### Distance to the site's neighbours, change in volume per atom and substitution energy for a set of mercury-doped crystals that contain antimony

Calculations with PET-OMat-S in UPET provided the distance to the site's neighbours, change in volume per atom and substitution energy of the 6 mercury-doped crystals that contain antimony in the table.

```
crystal       crystal structure                      defect  mean distance to neighbours (Å)  change in volume (%)  substitution energy (eV)
Al2GaSb3                   P3m1  Hg-doped, cell of 24 atoms                           2.7948                   1.3                      0.84
GaIn2Sb3                   P3m1  Hg-doped, cell of 24 atoms                           2.8138                  −0.6                      0.63
Al3GaSb4                    R3m  Hg-doped, cell of 32 atoms                           2.7842                   1.0                      0.80
Ga6Sb5As                   Pmm2  Hg-doped, cell of 24 atoms                           2.7848                   1.1                      0.77
In4Sb3As                  P-43m  Hg-doped, cell of 32 atoms                           2.7998                  −0.3                      0.73
Al2In3Sb3As2                R3m  Hg-doped, cell of 30 atoms                           2.8028                   0.9                      0.62
```

The substitution energy ranges from 0.62 eV for Hg-doped Al2In3Sb3As2 to 0.84 eV for Hg-doped Al2GaSb3. The change in volume per atom tends to increase with the substitution energy: crystals whose substitution energy is higher mostly have a larger change in volume per atom. Compared with Hg-doped Al2In3Sb3As2, Hg-doped GaIn2Sb3 has a higher substitution energy (0.63 eV against 0.62 eV) and nevertheless a smaller change in volume per atom (−0.6 % against 0.9 %). The mean substitution energy is 0.66 eV over the 3 entries that contain indium and 0.80 eV over all other entries.

Defect energies are for the neutral charge state and for exchange of atoms with the elements in their pure form.